The maximum atomic spin moment and minimum optical phonon frequency given here for 9 crystals of space group F-43m came from r2SCAN calculations run in the unnamed code.

| crystal | max. spin moment of an atom (μB) | min. optical phonon at Γ (cm⁻¹) |
|---|---|---|
| Fe2PtSn | 3.141 | 147.55 |
| Fe2IrSn | 3.116 | 162.73 |
| Fe2RuSn | 3.030 | 184.15 |
| Fe2CoGe | 2.856 | 217.87 |
| Fe2CoPb | 2.994 | 153.43 |
| Fe2CoSn | 2.950 | 182.47 |
| GaFe2Co | 2.785 | 209.42 |
| Fe2NiSn | 3.021 | 189.13 |
| Fe2CoSi | 2.825 | 273.17 |

At the two ends of the range of minimum optical phonon frequency stood Fe2CoSi with 273.17 cm⁻¹ and Fe2PtSn with 147.55 cm⁻¹. Where the minimum optical phonon frequency was higher, the maximum atomic spin moment was mostly smaller.

An example that did not follow was Fe2RuSn against Fe2CoPb. The minimum optical phonon frequency was 184.15 cm⁻¹ for Fe2RuSn and 153.43 cm⁻¹ for Fe2CoPb, yet the maximum atomic spin moment of Fe2RuSn (3.030 μB) was larger than that of Fe2CoPb (2.994 μB). Likewise, Fe2NiSn had a higher minimum optical phonon frequency than Fe2CoSn, 189.13 cm⁻¹ compared with 182.47 cm⁻¹. Its maximum atomic spin moment, at 3.021 μB, was nevertheless larger than the 2.950 μB recorded for Fe2CoSn. The 5 crystals that contain tin had a mean minimum optical phonon frequency of 173.21 cm⁻¹, the others one of 213.47 cm⁻¹. For the series Fe2CoSi 273.17 cm⁻¹, Fe2CoGe 217.87 cm⁻¹, Fe2CoSn 182.47 cm⁻¹, Fe2CoPb 153.43 cm⁻¹, where one element was replaced by the next heavier one in its group each time, the minimum optical phonon frequency fell throughout.